For 8 crystals that contain niobium, the longitudinal speed of sound and volume per atom were calculated with SevenNet-l3i5 using SevenNet 0.13.0. The values are given below. Not all of these crystals are necessarily accessible in practice. Such calculations cannot show this, and some of the structures are hypothetical.

\begin{tabular}{lrr}
\hline
crystal & longitudinal speed of sound (km/s) & volume per atom (Å³) \\
\hline
NbAlO4 (P2\_12\_12) & 8.1 & 10.553 \\
Li2NbBiO6 (R-3) & 6.0 & 11.732 \\
NbSiC2 (P3m1) & 7.5 & 12.390 \\
Sr2TiNbO6 (P4/mmm) & 7.2 & 13.020 \\
ZrNbPb2O6 (P4/mmm) & 5.4 & 14.472 \\
Ba2SrZr2Nb2O12 (R-3m) & 7.2 & 14.936 \\
NbMo3 (Fm-3m) & 5.4 & 16.514 \\
Ta5NbHgSn (Pmm2) & 4.0 & 18.869 \\
\hline
\end{tabular}

Volume per atom and longitudinal speed of sound run roughly against each other: the crystals with a larger volume per atom mostly have a lower longitudinal speed of sound. A counterexample is given by Sr2TiNbO6 and Li2NbBiO6. Although Sr2TiNbO6 has the larger volume per atom (13.020 Å³ against 11.732 Å³), a higher longitudinal speed of sound is obtained for it (7.2 km/s against 6.0 km/s). The highest longitudinal speed of sound in the table is found for NbAlO4 (8.1 km/s), and the lowest longitudinal speed of sound for Ta5NbHgSn (4.0 km/s).